### Crystals that contain tantalum compared by minimum direct gaps

Using SIESTA 5.4.2 with PBEsol, we computed the minimum direct gaps of 10 crystals that contain tantalum. The table summarizes the results. All crystal structures used here come from an earlier relaxation with LDA. The mean atomic mass column is taken from the formulas rather than computed.

\begin{tabular}{lrrr}
\hline
crystal & structure & mean atomic mass (u) & minimum direct gap (eV) \\
\hline
Ba2TaBiO6 & I4/m & 76 & 2.61 \\
YTaO4 & P2/c & 56 & 4.45 \\
YTaSi2O8 & I-4m2 & 38 & 3.64 \\
ScTaSi2O8 & I-4m2 & 34 & 3.96 \\
Sr2TaBiO6 & I4/m & 66 & 2.56 \\
TaSn2BiO6 & I4/m & 72 & 1.66 \\
TaNbB2O8 & I-4m2 & 35 & 3.04 \\
Ca2TaBiO6 & I4/m & 57 & 2.40 \\
Ta2O5 & Cmmm & 63 & 2.70 \\
YScTa2O8 & P2 & 52 & 4.20 \\
\hline
\end{tabular}

The largest minimum direct gap in the table belongs to YTaO4 (4.45 eV), the smallest to TaSn2BiO6 (1.66 eV). As the minimum direct gap rises, the mean atomic mass mostly drops, though not in every case. Despite a minimum direct gap of 4.45 eV, larger than the 3.04 eV of TaNbB2O8, YTaO4 has a mean atomic mass of 56 u, which is higher than the 35 u of TaNbB2O8. The series Ca2TaBiO6 2.40 eV, Sr2TaBiO6 2.56 eV, Ba2TaBiO6 2.61 eV shows the minimum direct gap going up at each step down the group.